Calculations with LDA, carried out in GPAW, give the minimum direct gap, effective electron mass and effective hole mass of the 9 crystals that contain sulfur listed below. Before these calculations, all structures were relaxed with HSE06.

```
crystal     structure  minimum direct gap (eV)  electron mass (mₑ)  hole mass (mₑ)
Cu2HgSiS4       I-42m                     0.43               0.122           0.352
Au2SiPbS4        I222                     1.54               0.539           0.739
Mg5HgSe2S4       P3m1                     1.16               0.198           0.447
BaW2S6           C2/m                     0.87               0.572           0.575
Sc2TeS2          Immm                     1.11               0.753           0.251
CaAu2SiS4        I222                     2.16               0.399           0.587
BeAg2SnS4         I-4                     0.85               0.149           0.441
SrAu2SiS4        I222                     1.97               0.315           0.584
ScCuS2           R-3m                     1.75               0.694           0.460
```

The minimum direct gap spans from 0.43 eV for Cu2HgSiS4 up to 2.16 eV for CaAu2SiS4. On the whole, a larger effective hole mass goes with a larger minimum direct gap in this table. An exception to the tendency is found in Au2SiPbS4 and SrAu2SiS4, where the effective hole mass is larger for Au2SiPbS4 (0.739 mₑ versus 0.584 mₑ) while the minimum direct gap of Au2SiPbS4 is smaller (1.54 eV versus 1.97 eV). Taken on their own, the 3 crystals that contain gold give a mean minimum direct gap of 1.89 eV, against 1.03 eV for the rest.